The formation energy, mean nearest-neighbour distance and density of 13 crystals that contain chromium were calculated with PBEsol in VASP and are tabulated below. The mean atomic mass is not a calculated result but follows from the chemical formula.

```
crystal,structure,formation energy (eV/atom),mean nearest-neighbour distance (Å),mean atomic mass (u),density (g/cm³)
CrWO6,P2_1,-1.874,1.7141,41.48,5.32
CrWO6,Cmmm,-1.744,1.8115,41.48,4.99
CrPdO2,C2/m,-1.423,1.9644,47.60,7.32
La2CrO6,I-42m,-2.860,1.9813,47.31,5.09
VCr7N8,P3m1,-0.819,1.9815,32.94,6.90
TiCrC,R3m,-0.398,1.9904,37.29,5.60
CrRuWN3,P3m1,-0.198,2.0492,63.15,11.15
TiCrCN,Cm,-0.856,2.0517,31.47,5.82
Cr2Mo2CN3,P-6m2,-0.548,2.0712,43.74,8.07
TaCrWN3,P3m1,-0.737,2.1216,76.47,13.16
CrMo2N,P6_3/mmc,0.054,2.2577,64.48,8.80
Cr2AlCuS6,R3,-0.637,2.3187,38.69,3.90
CrCdTeSe,R3m,-0.104,2.5937,92.74,5.50
```

CrCdTeSe has the largest mean nearest-neighbour distance in the table, at 2.5937 Å, and CrWO6 (P2_1) the smallest, at 1.7141 Å. Formation energy and mean nearest-neighbour distance tend to rise together, a higher formation energy mostly going with a larger mean nearest-neighbour distance. Although the formation energy of TiCrC is higher than that of TaCrWN3 (-0.398 eV/atom against -0.737 eV/atom), its mean nearest-neighbour distance is smaller (1.9904 Å against 2.1216 Å). The tendency likewise fails for CrRuWN3 and Cr2AlCuS6, since CrRuWN3 combines the higher formation energy, -0.198 eV/atom against -0.637 eV/atom, with a smaller mean nearest-neighbour distance, 2.0492 Å against 2.3187 Å.